Computed values for crystals that contain gallium: minimum direct gap and density

Listed here are 13 crystals that contain gallium with their minimum direct gap and density, all calculated with PBE using SIESTA 5.4.2.

```
crystal,minimum direct gap (eV),density (g/cm³)
Ga4Te3S (Cmmm),0.177,5.15
LaGa2N3 (P-3m1),0.244,6.98
AlGaSbP (Pmm2),0.392,4.05
Y3GaN4 (P-43m),0.398,4.86
Ga5SbP4 (Imm2),0.500,4.32
Ga3InN4 (P-43m),0.830,6.08
GaInP2 (Cm),0.843,4.27
GaAlAs2 (Pmn2_1),0.888,4.25
ScGa2InO6 (P3m1),1.690,5.45
Ga3AlN4 (P3m1),2.139,5.24
Zr2GaTlO6 (Amm2),2.284,6.13
GaHO2 (Pmn2_1),2.915,5.18
ScGaO3 (R-3),4.264,4.88
```

- No clear pattern links the density to the minimum direct gap in these data.
- The values of density span the interval between AlGaSbP, with 4.05 g/cm³, and LaGa2N3, with 6.98 g/cm³.
- Compare Ga4Te3S and GaHO2: the density differs little (5.15 g/cm³ against 5.18 g/cm³), while the minimum direct gap differs markedly (0.177 eV against 2.915 eV).